# Worked example with films that contain tantalum: mean nearest-neighbour distance and density of states near the Fermi level

In this example, VASP and PBEsol were used to calculate the mean nearest-neighbour distance and density of states near the Fermi level for 14 films that contain tantalum, and the results are collected in the table below.

| crystal | crystal structure | film | mean nearest-neighbour distance (Å) | DOS within 0.2 eV of the Fermi level (states/eV per atom) |
|---|---|---|---|---|
| MgTaN2(110) | P4/mmm | 10.9 Å | 2.110 | 0.17 |
| TaC(001) | rock salt | 4.4 Å | 2.142 | 0.35 |
| TaP(11-20) | WC type | 11.5 Å | 2.488 | 0.43 |
| TaNb3N4(10-10) | – | 10 Å, Ta at the surface | 2.146 | 0.46 |
| TaReTe2S2(110) | Imm2 | 10.2 Å | 2.470 | 0.48 |
| Ta2WCN2(010) | Amm2 | 7.3 Å | 2.128 | 0.49 |
| TaNbAsP(100) | Imm2 | 8.4 Å | 2.481 | 0.61 |
| TiTaAl4(010) | Amm2 | 5.9 Å | 2.739 | 0.61 |
| TaNi3(100) | Pmmn | 8.4 Å | 2.483 | 0.67 |
| Ta2N(110) | I4_1/amd | 7.7 Å | 2.059 | 0.74 |
| TaNbN(100) | P4/nmm | 6.2 Å | 2.098 | 0.81 |
| TaAlCo2(110) | P4/mmm | 3.9 Å | 2.454 | 1.02 |
| Ta3Mo2(010) | Fmmm | 6.9 Å | 2.725 | 1.11 |
| TaCo3(111) | Cu3Au type | 8.3 Å | 2.473 | 1.59 |

Within this table, knowing the mean nearest-neighbour distance of a crystal does not help to predict its density of states near the Fermi level in any clear way. The highest density of states near the Fermi level belongs to TaCo3(111), at 1.59 states/eV per atom. At the other end sits MgTaN2(110), whose density of states near the Fermi level of 0.17 states/eV per atom is the lowest in the table.